The following table gives calculated values of defect formation energy and density of states near the Fermi level for 11 point defects in crystals that contain tellurium. All calculations used r2SCAN and were run in VASP 6.6.1.

```
crystal     crystal structure                                                       defect  defect formation energy (eV)  DOS within 0.4 eV of the Fermi level (states/eV per atom)
In2TeSe                  R-3m                          Se-on-Te antisite, cell of 28 atoms                          -0.3                                                      0.462
In2GeTe4                    –                          In vacancy, sheet, cell of 27 atoms                           2.4                                                      0.365
TlCu2Te2               I4/mmm                                 Cu vacancy, cell of 24 atoms                           0.6                                                      0.420
Sb3Te2                   R-3m                          Sb-on-Te antisite, cell of 65 atoms                           0.7                                                      0.491
La4InTe3               I4/mmm                            In interstitial, cell of 33 atoms                           2.7                                                      0.486
Cd3Te2Se                   C2  Te-on-Cd antisite (next to 2 Se and 2 Te), cell of 24 atoms                           2.1                                                      0.034
GaInTe2                P4/mmm  Ga-on-Te antisite (next to 4 Ga and 2 In), cell of 32 atoms                           1.1                                                      0.351
In3Te4                  Fd-3m            Te-on-In antisite (6-fold site), cell of 28 atoms                           2.7                                                      0.409
SnTe2                   Fd-3m                            Cu interstitial, cell of 25 atoms                          -0.2                                                      0.519
ReMoTe2S2                Imm2                                 Mo vacancy, cell of 23 atoms                           2.9                                                      0.401
SnSb2Te2S2               R-3m                          Sn-on-Te antisite, cell of 28 atoms                          -1.0                                                      0.354
```

The defect formation energy and the density of states near the Fermi level show no clear relation in this table. The highest defect formation energy in the table belongs to the Mo vacancy in ReMoTe2S2, with 2.9 eV. The lowest belongs to the Sn-on-Te antisite in SnSb2Te2S2, with -1.0 eV.